### Table of volume per atom, Poisson's ratio and shear modulus for crystals that contain tantalum

Below are the volume per atom, Poisson's ratio and shear modulus of 16 crystals that contain tantalum. They were calculated, not measured. The method was EAM, and the program was LAMMPS.

| crystal | volume per atom (Å³) | Poisson's ratio | shear modulus (GPa) |
|---|---|---|---|
| TaW5Mo2 (Pm) | 16.1 | 0.2941 | 135.30 |
| TaW3 (P2/m) | 16.3 | 0.2969 | 130.50 |
| Ta2W4Mo (R-3m) | 16.4 | 0.2986 | 120.86 |
| Ta2W2Mo (I4mm) | 16.6 | 0.3087 | 106.85 |
| Ta2WMo (Immm) | 16.7 | 0.3168 | 97.72 |
| Ta3Mo5 (Pmmm) | 16.4 | 0.3168 | 99.85 |
| TaMo (Cmmm) | 16.6 | 0.3239 | 92.48 |
| TaNi3 (I4/mmm) | 11.9 | 0.3253 | 86.60 |
| Ta3W (Fm-3m) | 17.3 | 0.3319 | 82.61 |
| Ta2Mo (Fmmm) | 17.1 | 0.3328 | 81.37 |
| TaCu5 (P6_322) | 12.3 | 0.3365 | 48.44 |
| TaCo3Ni3Mo (Pm) | 12.1 | 0.3490 | 45.08 |
| TaFe3 (Fm-3m) | 12.1 | 0.3534 | 71.19 |
| Ta8Ni3Pt (P422) | 16.0 | 0.3604 | 51.68 |
| Ta4NiPt (I422) | 16.6 | 0.3616 | 52.01 |
| TaFe (CsCl type) | 13.8 | 0.3731 | 48.84 |

The highest Poisson's ratio in the table belongs to TaFe, with 0.3731. The lowest belongs to TaW5Mo2, with 0.2941. The table shows a tendency. A higher Poisson's ratio usually comes with a lower shear modulus. Ta4NiPt and TaCu5 go against this tendency. Ta4NiPt has the higher Poisson's ratio, 0.3616 against 0.3365. Yet its shear modulus is higher, 52.01 GPa against 48.44 GPa. The tendency also fails for Ta8Ni3Pt relative to TaCo3Ni3Mo. Here Ta8Ni3Pt is the crystal with the higher Poisson's ratio, 0.3604 as opposed to 0.3490. Its shear modulus, however, is higher than that of TaCo3Ni3Mo, with 51.68 GPa as opposed to 45.08 GPa. The 6 crystals that contain tungsten have a mean Poisson's ratio of 0.3078. The others have a mean of 0.3433.